We use SIESTA to calculate, with BLYP+D3, the minimum direct gap and volume per atom of 12 crystals that contain magnesium. The table collects the results. Unlike the other columns, the mean atomic mass is not a calculated result but follows from the formula.

```json
[
  {"crystal": "Mg2PbTe2Se", "structure": "Imm2", "minimum direct gap (eV)": 1.874, "volume per atom (Å³)": 35.38, "mean atomic mass (u)": 98},
  {"crystal": "NaLaMg4Bi4", "structure": "P2/m", "minimum direct gap (eV)": 0.560, "volume per atom (Å³)": 30.50, "mean atomic mass (u)": 110},
  {"crystal": "NaLaMg4Sb4", "structure": "P2/m", "minimum direct gap (eV)": 0.622, "volume per atom (Å³)": 28.85, "mean atomic mass (u)": 75},
  {"crystal": "MgGeAs2", "structure": "Pna2_1", "minimum direct gap (eV)": 0.618, "volume per atom (Å³)": 25.25, "mean atomic mass (u)": 62},
  {"crystal": "MgCdCl4", "structure": "C2/m", "minimum direct gap (eV)": 3.887, "volume per atom (Å³)": 23.72, "mean atomic mass (u)": 46},
  {"crystal": "MgS", "structure": "P6_3mc", "minimum direct gap (eV)": 3.676, "volume per atom (Å³)": 23.01, "mean atomic mass (u)": 28},
  {"crystal": "Mg2Zn2SeS3", "structure": "P3m1", "minimum direct gap (eV)": 2.183, "volume per atom (Å³)": 22.31, "mean atomic mass (u)": 44},
  {"crystal": "NaLaMg4P4", "structure": "P2/m", "minimum direct gap (eV)": 1.041, "volume per atom (Å³)": 22.15, "mean atomic mass (u)": 38},
  {"crystal": "MgS", "structure": "rock salt", "minimum direct gap (eV)": 3.680, "volume per atom (Å³)": 18.29, "mean atomic mass (u)": 28},
  {"crystal": "Mg2Zn3Cd2O7", "structure": "R3m", "minimum direct gap (eV)": 0.230, "volume per atom (Å³)": 13.80, "mean atomic mass (u)": 42},
  {"crystal": "MgZn3O4", "structure": "Pmm2", "minimum direct gap (eV)": 1.429, "volume per atom (Å³)": 12.48, "mean atomic mass (u)": 36},
  {"crystal": "MgGeN2", "structure": "Pna2_1", "minimum direct gap (eV)": 2.529, "volume per atom (Å³)": 12.39, "mean atomic mass (u)": 31}
]
```

- On the whole, the crystals with the higher mean atomic mass also have the larger volume per atom.
- The tendency fails for Mg2Zn3Cd2O7 against MgS (P6_3mc): the mean atomic mass of Mg2Zn3Cd2O7 is higher (42 u versus 28 u), and still its volume per atom is smaller (13.80 Å³ versus 23.01 Å³).
- Another exception appears when we compare MgZn3O4 with MgS (rock salt). Although MgZn3O4 shows the higher mean atomic mass (36 u against 28 u for MgS (rock salt)), its volume per atom is smaller, with 12.48 Å³ against 18.29 Å³.
- Of all entries, Mg2PbTe2Se shows the largest volume per atom (35.38 Å³), while MgGeN2 shows the smallest volume per atom (12.39 Å³).
- Splitting the table, we find a mean volume per atom of 16.20 Å³ among the 3 crystals that contain zinc and 24.39 Å³ among the remaining ones.

Whether all of these crystals can be made remains open, since calculations of this kind do not settle it. Some exist only on paper.